For 16 films with (10-10) faces, the density of states near the Fermi level and work function were computed with vdW-DF-cx using SIESTA 5.4.2, and the results are given in the table. The crystal structures were relaxed beforehand with PBEsol.

| crystal | crystal structure | film | DOS within 0.2 eV of the Fermi level (states/eV per atom) | work function (eV) |
|---|---|---|---|---|
| Ni(10-10) | hcp | 4.2 Å | 2.02 | 4.893 |
| TiPdGe(10-10) | P-62m | 9.5 Å | 0.86 | 4.347 |
| VCrSe2(10-10) | P-3m1 | 6.3 Å | 0.80 | 4.457 |
| CaLi2(10-10) | P6_3/mmc | 10.6 Å | 0.74 | 1.848 |
| CoCu2Au3Sn6(10-10) | P-3m1 | 3.6 Å | 0.68 | 4.376 |
| VMoC2(10-10) | R-3m | 4.3 Å | 0.54 | 4.351 |
| RhPb(10-10) | P6/mmm | 16.4 Å | 0.53 | 3.915 |
| Zr2HfN3(10-10) | P-3m1 | 5.5 Å | 0.48 | 3.389 |
| In3Ag2(10-10) | P-3m1 | 12.2 Å | 0.48 | 4.008 |
| CuAu2Sn3(10-10) | P-3m1 | 11.1 Å | 0.46 | 4.276 |
| ZrTa2C3(10-10) | P-3m1 | 8.3 Å | 0.33 | 4.145 |
| CrAg2O2(10-10) | – | 10 Å, Ag at the surface | 0.30 | 4.428 |
| Mn2ZnO6(10-10) | P-31m | 12.4 Å | 0.29 | 6.870 |
| Al3Pt2(10-10) | P-3m1 | 10.9 Å | 0.29 | 4.601 |
| TaSiC2(10-10) | P6_3mc | 13.9 Å | 0.25 | 4.661 |
| TiC(10-10) | P6_3/mmc | 6.2 Å | 0.16 | 3.454 |

The density of states near the Fermi level and the work function of these crystals show no evident connection. Of the crystals listed, Mn2ZnO6(10-10) has the largest work function, at 6.870 eV, and CaLi2(10-10) has the smallest, at 1.848 eV.